Ionisation energy, electron affinity and minimum direct gap computed for films that contain zinc

For 8 films that contain zinc I have put together the ionisation energy, electron affinity and minimum direct gap below. None of these numbers are measured. They come from LDA calculations run in SIESTA. The crystal structures themselves had been relaxed beforehand with a different method, PBEsol.

```
crystal          crystal structure    film  ionisation energy (eV)  electron affinity (eV)  minimum direct gap (eV)
ZnGeP2(110)                  I-42d   5.8 Å                     5.4                     5.3                    0.309
ZnTe(10-10)                 P6_3mc  11.1 Å                     5.3                     3.9                    1.379
Mg5ZnO6(010)                  Cmmm  19.0 Å                     4.5                     1.8                    3.641
InGaZnO4(11-20)                R3m   6.6 Å                     6.6                     5.0                    1.728
Zn2SeS(11-20)                  R3m   7.8 Å                     6.0                     3.5                    2.459
TiZnO3(0001)                   R-3  18.4 Å                     6.6                     3.5                    3.142
MgZn3O4(010)                    Cm   8.1 Å                     6.2                     4.3                    1.868
ZnSiN2(11-20)                 R-3m   7.1 Å                     4.7                     4.4                    0.353
```

The minimum direct gap ranges from 0.309 eV for ZnGeP2(110) up to 3.641 eV for Mg5ZnO6(010). The electron affinity and the minimum direct gap mostly move in opposite directions here, with a larger electron affinity usually meaning a smaller minimum direct gap. An example that does not fit is InGaZnO4(11-20), whose electron affinity of 5.0 eV is larger than the 3.9 eV of ZnTe(10-10), while its minimum direct gap, at 1.728 eV, is larger than the 1.379 eV of ZnTe(10-10). Averaged over the 4 crystals that contain oxygen, the minimum direct gap is 2.595 eV. For the remaining crystals the mean is 1.125 eV.